**Distance to the site's neighbours, maximum atomic spin moment and change in volume per atom for point defects in crystals that contain germanium**

This table holds calculated distance to the site's neighbours, maximum atomic spin moment and change in volume per atom for 8 point defects in crystals that contain germanium. The calculations used r2SCAN as implemented in VASP 6.6.1.

| crystal | crystal structure | defect | mean distance to neighbours (Å) | max. spin moment of an atom (μB) | change in volume (%) |
|---|---|---|---|---|---|
| SiGe3 | C2/m | Mn-doped, cell of 32 atoms | 2.4392 | 3.633 | 0.7 |
| Si6Ge5C | P3m1 | V-doped, cell of 36 atoms | 2.4316 | 1.824 | 0.6 |
| MnGeO3 | R-3 | Au-doped, cell of 40 atoms | 2.3726 | 4.515 | 1.2 |
| SiGeN2O | P2_1 | 25% As | 2.3367 | 0.399 | 4.3 |
| GeO2 | Pbcn | 25% Ag | 2.0557 | 0.358 | 7.1 |
| SiGe5N8 | Pm | 10% In | 2.0508 | 0.397 | 3.5 |
| Ge2SnN4 | Cc | 12.5% Fe | 1.9607 | 3.731 | 1.0 |
| Mg4Si2GeSnN8 | P1 | B-doped, cell of 32 atoms | 1.6187 | 0.320 | -1.7 |

No clear relation between the change in volume per atom and the maximum atomic spin moment is seen in this table. GeO2 with 25% Ag has the largest change in volume per atom in the table (7.1 %), and B-doped Mg4Si2GeSnN8 has the smallest change in volume per atom (-1.7 %).